Calculated density and formation energy of crystals that contain oxygen

This table collects the density and formation energy of 12 crystals that contain oxygen. Each value was calculated in VASP 6.6.1 with PBEsol.

\begin{tabular}{lrr}
\hline
crystal & density (g/cm³) & formation energy (eV/atom) \\
\hline
Ba2Sc4ZrHfO12 (Pm) & 6.1 & -3.40 \\
BaCr2SnO6 (P4/mmm) & 6.7 & -2.00 \\
Ba2Zr7O16 (R-3) & 6.0 & -3.47 \\
ZrSnPb2O6 (P4mm) & 8.5 & -2.03 \\
CdBi2O6 (Pmn2\_1) & 8.1 & -0.86 \\
Mg3Mn2CdO6 (Cm) & 4.2 & -1.93 \\
SrTaZnO4 (I4mm) & 6.8 & -2.36 \\
Si3SnO8 (R3m) & 2.3 & -2.41 \\
TaVO4 (I-4m2) & 6.8 & -2.64 \\
CaYGaO4 (I4mm) & 5.3 & -2.84 \\
LuTa2AlO8 (P2) & 8.6 & -3.17 \\
Zr3TiO8 (P-4m2) & 5.8 & -3.38 \\
\hline
\end{tabular}

Knowing the density of a crystal in this table gives no clear indication of its formation energy. Among these crystals, LuTa2AlO8 has the highest density, at 8.6 g/cm³, and Si3SnO8 the lowest, at 2.3 g/cm³.